For 16 crystals of space group I4_1/amd, heat capacity at 300 K, density and elastic constant C33 were calculated with PBEsol in Quantum ESPRESSO 7.5. The table sums up what came out.

| crystal | isobaric heat capacity at 300 K (J/(K·mol of atoms)) | density (g/cm³) | C33 (GPa) |
|---|---|---|---|
| CaWO4 | 19.24 | 5.35 | 149.8 |
| YAsO4 | 18.61 | 4.79 | 317.6 |
| CaSi2 | 22.73 | 2.67 | 185.8 |
| ZrCO4 | 15.08 | 4.96 | 589.1 |
| YVO4 | 18.62 | 4.29 | 317.3 |
| ZrSiO4 | 16.83 | 4.65 | 467.1 |
| YTaO4 | 19.44 | 6.40 | 267.3 |
| SrSi2 | 23.34 | 3.62 | 168.7 |
| CaCrO4 | 18.48 | 3.20 | 189.5 |
| HfO2 | 19.15 | 8.37 | 229.8 |
| ZrTiO4 | 18.86 | 4.61 | 372.1 |
| TiO2 | 18.76 | 3.90 | 194.0 |
| ScAsO4 | 18.32 | 4.37 | 360.6 |
| HfSiO4 | 16.86 | 6.96 | 488.3 |
| SiSn2 | 24.90 | 6.43 | 104.2 |
| YPO4 | 16.75 | 4.28 | 365.8 |

ZrCO4 comes out on top for elastic constant C33 with 589.1 GPa, while SiSn2 sits at the bottom with 104.2 GPa. Sorting by heat capacity at 300 K mostly sorts by elastic constant C33 in reverse: crystals with a higher heat capacity at 300 K generally show a lower elastic constant C33. Compare ZrTiO4 with CaCrO4: ZrTiO4 has the higher heat capacity at 300 K, 18.86 J/(K·mol of atoms) against 18.48 J/(K·mol of atoms), and still its elastic constant C33 is higher, 372.1 GPa against 189.5 GPa. Crystals that contain zirconium (3 of them) average 476.1 GPa in elastic constant C33, compared with 256.8 GPa for the remainder.